The table below gives the minimum direct gap, mean nearest-neighbour distance and energy above the bulk for 12 sheets that contain chlorine. All values were obtained from PBE+D3(BJ) calculations carried out in the unnamed plane-wave code.

```
crystal             form  minimum direct gap (eV)  mean nearest-neighbour distance (Å)  energy above the bulk (J/m²)
GaTeCl      single layer                     2.44                               2.3465                          0.26
NaNbCl6     single layer                     2.31                               2.4170                          0.22
LuTlAsCl        2 layers                     1.65                               2.8179                          0.29
Ti4BrN4Cl3  single layer                     0.61                               2.1606                          0.27
PdPtCl4     single layer                     1.28                               2.3127                          0.37
LiBiBr2Cl2      2 layers                     3.11                               2.6639                          0.24
Zn2NCl      single layer                     0.50                               2.0524                          0.34
MgCl2       single layer                     6.07                               2.5083                          0.19
Ti2BrN2Cl   single layer                     0.60                               2.1745                          0.28
LuYCl6      single layer                     5.08                               2.6035                          0.16
MgCdCl4         2 layers                     4.10                               2.5434                          0.20
CdCl2           4 layers                     3.64                               2.6529                          0.20
```

For the majority of entries, a crystal whose mean nearest-neighbour distance is larger than that of another also has a larger minimum direct gap. Comparing LuTlAsCl and MgCl2 shows a deviation from this behaviour, since LuTlAsCl combines a larger mean nearest-neighbour distance (2.8179 Å against 2.5083 Å) with a minimum direct gap that is smaller (1.65 eV against 6.07 eV). With a mean nearest-neighbour distance of 2.8179 Å, LuTlAsCl stands at the upper end of the range, while Zn2NCl, at 2.0524 Å, marks the lower end.